Formation energy, density and minimum direct gap across crystals of two elements

We calculated the formation energy, density and minimum direct gap for 11 crystals of two elements, using PBE+D3 in CP2K, and collected the results in the table that follows.

\begin{tabular}{lrrrr}
\hline
crystal & structure & formation energy (eV/atom) & density (g/cm³) & minimum direct gap (eV) \\
\hline
KCl & rock salt & -2.16 & 1.90 & 5.01 \\
CsCl & zinc blende & -2.03 & 2.34 & 4.47 \\
CaCl2 & fluorite & -2.55 & 2.43 & 4.85 \\
BP & wurtzite & -0.49 & 3.00 & 2.79 \\
ZnCl2 & I-42d & -1.25 & 3.01 & 3.91 \\
AlN & zinc blende & -1.47 & 3.25 & 4.17 \\
SrF2 & fluorite & -3.96 & 4.18 & 6.90 \\
GaN & zinc blende & -0.57 & 5.93 & 1.56 \\
In2O3 & R3m & -1.50 & 6.60 & 0.71 \\
GaN & NiAs type & 0.02 & 7.01 & 1.34 \\
GaN & rock salt & -0.12 & 7.20 & 2.47 \\
\hline
\end{tabular}

On the whole, the higher the formation energy, the smaller the minimum direct gap, as a rule rather than without fail. The tendency does not hold for every pair. BP has the higher formation energy (-0.49 eV/atom against -1.50 eV/atom for In2O3), yet its minimum direct gap of 2.79 eV is larger than that of In2O3, at 0.71 eV. If you run down the column, SrF2 has the largest minimum direct gap at 6.90 eV, and In2O3 has the smallest at 0.71 eV.